### Results for crystals of three elements: elastic constant C44, longitudinal speed of sound and elastic constant C33

For 10 crystals of three elements, elastic constant C44, longitudinal speed of sound and elastic constant C33 were calculated with PET-OMat-S using UPET. The results are given below.

| crystal | structure | C44 (GPa) | longitudinal speed of sound (km/s) | C33 (GPa) |
|---|---|---|---|---|
| TiTaN2 | P-3m1 | 158 | 6.85 | 549 |
| HfTa2N3 | P-3m1 | 162 | 5.20 | 334 |
| Zr2RuC | P6_3/mmc | 38 | 5.54 | 329 |
| AlIn2N3 | P3m1 | 55 | 6.20 | 291 |
| TiWGe | P-62m | 86 | 5.15 | 220 |
| PdPtGe | I-4m2 | 45 | 4.12 | 172 |
| Mn4Fe5Pt | P4/mmm | 114 | 5.05 | 166 |
| ScIn5N6 | P-4m2 | 72 | 5.59 | 163 |
| NiAuSn2 | P3m1 | 41 | 3.57 | 148 |
| CaMnZn | P4/nmm | 24 | 3.78 | 44 |

On the whole, elastic constant C33 follows longitudinal speed of sound. Entries with a higher longitudinal speed of sound mostly show a higher elastic constant C33. ScIn5N6 and TiWGe deviate from this tendency. ScIn5N6 has the higher longitudinal speed of sound of the two (5.59 km/s against 5.15 km/s), yet its elastic constant C33 is lower than that of TiWGe (163 GPa against 220 GPa).